Below are 15 films with (11-20) faces with their band gap, ionisation energy, surface energy and electron affinity. All values were calculated with PBE using VASP.

| crystal | crystal structure | film | band gap (eV) | ionisation energy (eV) | surface energy (J/m²) | electron affinity (eV) |
|---|---|---|---|---|---|---|
| MgZnSe2(11-20) | R3m | 12.4 Å | 2.04 | 5.93 | 0.36 | 3.9 |
| Mg2AsI(11-20) | R3m | 6.7 Å | 1.36 | 4.91 | 0.31 | 3.6 |
| Cd5Se4S(11-20) | R3m | 4.3 Å | 1.92 | 5.81 | 0.22 | 3.9 |
| LiGaS2(11-20) | R3m | 3.6 Å | 3.22 | 6.54 | 0.00 | 3.3 |
| ZnHg2SeS2(11-20) | P3m1 | 10.4 Å | 0.78 | 5.56 | 0.11 | 4.8 |
| Al4Bi2SbP(11-20) | P3m1 | 6.5 Å | 0.33 | 4.72 | 0.37 | 4.4 |
| AlGaInSb3(11-20) | P3m1 | 9.0 Å | 0.75 | 4.67 | 0.41 | 3.9 |
| Ga3InP4(11-20) | P3m1 | 9.9 Å | 1.51 | 5.36 | 0.55 | 3.9 |
| Zn4CdSeS4(11-20) | R3m | 3.9 Å | 2.62 | 6.11 | 0.22 | 3.5 |
| MgZn4Te5(11-20) | R3m | 8.8 Å | 1.84 | 5.34 | 0.24 | 3.5 |
| Li3P(11-20) | P6_3/mmc | 10.6 Å | 0.95 | 4.17 | 0.74 | 3.2 |
| Al4GaSbAs4(11-20) | R3m | 6.2 Å | 0.22 | 5.13 | 0.64 | 4.9 |
| Cd4HgS5(11-20) | R3m | 4.2 Å | 1.87 | 5.90 | 0.24 | 4.0 |
| MgHg2SeS2(11-20) | P3m1 | 6.4 Å | 1.32 | 5.75 | 0.28 | 4.4 |
| ZnSiN2(11-20) | R-3m | 5.7 Å | 1.11 | 5.39 | 1.17 | 4.3 |

Crystals with a higher ionisation energy tend to have a lower surface energy. ZnSiN2(11-20) and Al4Bi2SbP(11-20) go against the trend. With 5.39 eV against 4.72 eV, ZnSiN2(11-20) has the higher ionisation energy, yet its surface energy of 1.17 J/m² is higher than the 0.37 J/m² of Al4Bi2SbP(11-20). A further case is MgZnSe2(11-20) compared with ZnHg2SeS2(11-20). With 5.93 eV against 5.56 eV, the ionisation energy of MgZnSe2(11-20) is higher, yet its surface energy is higher: 0.36 J/m² for MgZnSe2(11-20) and 0.11 J/m² for ZnHg2SeS2(11-20).